Band gap on the k-point mesh and net spin moment per atom across crystals that contain mercury

The rows hold 10 crystals that contain mercury. Their band gap on the k-point mesh and net spin moment per atom are calculated values, obtained with r2SCAN in VASP. Before these calculations, each structure was relaxed with PBE+U. Zero stands for any gap under 0.1 eV. Unlike the other values, mean atomic mass is taken directly from the formula.

| crystal | structure | gap on the k-point mesh (eV) | mean atomic mass (u) | net moment per atom (μB) |
|---|---|---|---|---|
| Cs2MnHgF6 | I4/mmm | 0.7 | 63.53 | 0.000 |
| Mn2HgF6 | P4_2/mnm | 0.9 | 47.16 | 0.000 |
| CrHg2O3 | C2/c | 0.2 | 83.53 | 0.000 |
| MnHgF4 | I4/mcm | 0.6 | 55.25 | 0.000 |
| Ni2HgAs2O8 | Fddd | 0.9 | 45.83 | 0.000 |
| Cs4Mn3HgF12 | R-3m | 1.1 | 56.25 | 0.250 |
| CrHgO3 | P4/mbm | 0.0 | 60.12 | 0.400 |
| Cs4Fe3HgF12 | R-3m | 0.0 | 56.39 | 0.643 |
| MnHgSbO4 | P4_322 | 0.0 | 63.04 | 0.660 |
| V3Mn4HgO12 | R-3 | 0.0 | 38.26 | 1.048 |

Where the net spin moment per atom is larger, the band gap on the k-point mesh is mostly smaller. Exceptions exist. Take Cs4Mn3HgF12: its net spin moment per atom, 0.250 μB, is larger than that of Cs2MnHgF6, 0.000 μB. Yet its band gap on the k-point mesh, 1.1 eV, is larger than that of Cs2MnHgF6, 0.7 eV.